Point defects in crystals that contain manganese: density of states near the Fermi level and maximum atomic spin moment

The table below holds 11 point defects in crystals that contain manganese. Its columns give the density of states near the Fermi level and maximum atomic spin moment. The values come from calculations with PBE in VASP. Before these calculations, all structures had been relaxed with PBEsol.

```
crystal   crystal structure                        defect  DOS within 0.4 eV of the Fermi level (states/eV per atom)  max. spin moment of an atom (μB)
Mn3Sn              P6_3/mmc    Sb-doped, cell of 24 atoms                                                      0.983                               1.7
MnSb              NiAs type    Ni-doped, cell of 32 atoms                                                      0.796                               2.9
MnBe2Co             Heusler    Ru-doped, cell of 32 atoms                                                      0.464                               2.7
MnO2                 rutile  Mn vacancy, cell of 23 atoms                                                      0.469                               2.3
MnGaCo2             Heusler    Fe-doped, cell of 32 atoms                                                      0.560                               2.7
MnAlNi2             Heusler                      12.5% Cr                                                      0.721                               3.3
MnCoP                  Pnma                         25% S                                                      0.532                               2.7
MnNi9Pt2               Cmmm  Pt vacancy, cell of 23 atoms                                                      1.335                               3.3
LiMnPd2             Heusler  Li vacancy, cell of 31 atoms                                                      0.328                               3.8
MnInNi2             Heusler  In vacancy, cell of 31 atoms                                                      0.703                               3.6
MnCoGe2              P6/mmm    Ir-doped, cell of 36 atoms                                                      0.628                               1.9
```

The Li vacancy in LiMnPd2 has the largest maximum atomic spin moment here, 3.8 μB. Sb-doped Mn3Sn has the smallest, 1.7 μB. Compare the density of states near the Fermi level with the maximum atomic spin moment. No clear pattern connects the two in this table. The mean maximum atomic spin moment is 3.4 μB for the 3 crystals that contain nickel. It is 2.6 μB for the others.